# Calculated outward shift of the neighbours, density of states near the Fermi level and maximum shift of a host atom of mercury vacancies

For 9 mercury vacancies, we calculated the outward shift of the neighbours, density of states near the Fermi level and maximum shift of a host atom with PBE as implemented in VASP.

```
crystal  crystal structure                                      defect  mean outward shift of neighbours (Å)  DOS within 0.4 eV of the Fermi level (states/eV per atom)  max. shift of a host atom (Å)
Hg2PBr                 R3m  Hg vacancy (3-fold site), cell of 27 atoms                                 -0.19                                                      0.196                          0.864
HgPd                P4/mmm                Hg vacancy, cell of 31 atoms                                 -0.04                                                      0.288                          0.163
LiHg3             P6_3/mmc                Hg vacancy, cell of 23 atoms                                 -0.09                                                      0.320                          0.343
LiHg             CsCl type                Hg vacancy, cell of 31 atoms                                 -0.05                                                      0.337                          0.051
Mg5Hg3            P6_3/mcm                Hg vacancy, cell of 31 atoms                                 -0.05                                                      0.341                          0.161
Mg6HgSn             P4/mmm                Hg vacancy, cell of 31 atoms                                  0.01                                                      0.392                          0.058
InHg                  R-3m                Hg vacancy, cell of 31 atoms                                 -0.04                                                      0.440                          0.234
MgHg2N2              P-3m1                Hg vacancy, cell of 34 atoms                                  0.20                                                      0.505                          0.207
Ti3Hg                Pm-3n                Hg vacancy, cell of 31 atoms                                 -0.02                                                      1.259                          0.019
```

The largest outward shift of the neighbours in the table belongs to the Hg vacancy in MgHg2N2, at 0.20 Å, and the smallest outward shift of the neighbours to the Hg vacancy in Hg2PBr, at -0.19 Å. The outward shift of the neighbours mostly increases with the density of states near the Fermi level, so a higher density of states near the Fermi level usually means a larger outward shift of the neighbours.

The tendency does not hold for the Hg vacancy in LiHg and the Hg vacancy in HgPd. Although the Hg vacancy in LiHg has a higher density of states near the Fermi level, 0.337 states/eV per atom compared with 0.288 states/eV per atom, its outward shift of the neighbours of -0.05 Å is smaller than the -0.04 Å of the Hg vacancy in HgPd. Separating the 3 crystals that contain magnesium from the rest gives mean outward shift of the neighbours values of 0.05 Å and -0.07 Å, respectively.